### Computed band gap and electron affinity of selected films with (11-20) faces

For 9 films with (11-20) faces, the band gap and electron affinity given here were calculated with AM05, using SIESTA. The calculations start from structures that had already been relaxed at the PBE level.

```json
[
  {"crystal": "In5AsP4(11-20)", "crystal structure": "R3m", "film": "6.4 Å", "band gap (eV)": 0.70, "electron affinity (eV)": 4.32},
  {"crystal": "Al2GaInN4(11-20)", "crystal structure": "P3m1", "film": "8.1 Å", "band gap (eV)": 1.32, "electron affinity (eV)": 3.98},
  {"crystal": "Cd4SeS3(11-20)", "crystal structure": "P3m1", "film": "8.5 Å", "band gap (eV)": 1.94, "electron affinity (eV)": 4.10},
  {"crystal": "Al5As3P2(11-20)", "crystal structure": "R3m", "film": "4.0 Å", "band gap (eV)": 2.10, "electron affinity (eV)": 3.56},
  {"crystal": "ZnCd2Te3(11-20)", "crystal structure": "P3m1", "film": "4.6 Å", "band gap (eV)": 2.31, "electron affinity (eV)": 3.14},
  {"crystal": "CsMgCl3(11-20)", "crystal structure": "P6_3/mmc", "film": "7.4 Å", "band gap (eV)": 5.37, "electron affinity (eV)": 1.20},
  {"crystal": "GaInP2(11-20)", "crystal structure": "P3m1", "film": "8.1 Å", "band gap (eV)": 1.72, "electron affinity (eV)": 3.53},
  {"crystal": "TiSi3C4(11-20)", "crystal structure": "P3m1", "film": "6.3 Å", "band gap (eV)": 1.03, "electron affinity (eV)": 3.65},
  {"crystal": "Al3AsP2(11-20)", "crystal structure": "P3m1", "film": "3.9 Å", "band gap (eV)": 2.17, "electron affinity (eV)": 3.54}
]
```

Of all entries, the electron affinity is largest for In5AsP4(11-20) and smallest for CsMgCl3(11-20), the values being 4.32 eV and 1.20 eV respectively. A tendency can be seen for the electron affinity to be smaller in those crystals whose band gap is larger. Cd4SeS3(11-20) and TiSi3C4(11-20) illustrate that the relation is not strict: Cd4SeS3(11-20) has the larger band gap of the two (1.94 eV against 1.03 eV), yet the larger electron affinity (4.10 eV against 3.65 eV). Another case of this kind concerns Al5As3P2(11-20) and GaInP2(11-20). The band gap of Al5As3P2(11-20) is larger, at 2.10 eV as opposed to 1.72 eV, while its electron affinity is larger, with 3.56 eV for Al5As3P2(11-20) and 3.53 eV for GaInP2(11-20).